For 13 crystals of space group P3m1, the table gives the minimum direct gaps as PBE calculations in FLEUR yield them. The crystal structures rest on a relaxation with LDA, carried out before the present calculations. Unlike the other columns, the mean atomic mass needs no calculation, since the formula fixes it.

```
crystal	mean atomic mass (u)	minimum direct gap (eV)
TiSiC2	24.99	1.1
GaAlN2	31.18	3.1
AlGa2N3	34.74	2.5
MgZn3O4	35.56	1.3
Al2GaP3	36.10	2.2
Si3Ge	39.22	0.7
YGaN2	46.66	1.3
Ga2InN3	49.38	0.6
Ga2AsP	61.34	1.0
MgCdSe2	73.66	1.5
Zn3Te2Se	88.39	0.8
MgHgSe2	95.71	0.4
Cd3Te2Se	111.90	0.4
```

- The mean atomic mass and the minimum direct gap mostly move in opposite directions in this table.
- Al2GaP3 and TiSiC2 run against this trend: Al2GaP3 has the higher mean atomic mass (36.10 u against 24.99 u), yet its minimum direct gap is larger, 2.2 eV against 1.1 eV.
- Averaged over the 3 crystals that contain aluminium, the minimum direct gap comes to 2.6 eV, compared with 0.9 eV for the rest.